Listed are 11 crystals with the cubic perovskite structure with their minimum direct gaps, as calculated with PBE in FLEUR MaX-R8.1. Before the calculations, each structure was relaxed with LDA. Unlike the other columns, the mean atomic mass comes from the formula alone.

| crystal | mean atomic mass (u) | minimum direct gap (eV) |
|---|---|---|
| SrTiO3 | 37 | 2.27 |
| CaSnO3 | 41 | 3.21 |
| LaAlO3 | 43 | 3.66 |
| SrZrO3 | 45 | 3.67 |
| SrSnO3 | 51 | 2.68 |
| BaZrO3 | 55 | 3.45 |
| CsCdF3 | 60 | 4.96 |
| CsSnF3 | 62 | 1.12 |
| SrHfO3 | 63 | 4.00 |
| SnPbO3 | 75 | 2.98 |
| HfPbO3 | 87 | 2.48 |

Of the crystals listed, CsCdF3 has the largest minimum direct gap (4.96 eV) and CsSnF3 the smallest minimum direct gap (1.12 eV). The minimum direct gap and the mean atomic mass show no clear relation in this table. Along SrTiO3 2.27 eV, SrZrO3 3.67 eV, SrHfO3 4.00 eV, where only one element changes down its group, the minimum direct gap rises at each step. Averaged over the 4 crystals that contain tin, the minimum direct gap is 2.50 eV. For the rest it is 3.50 eV.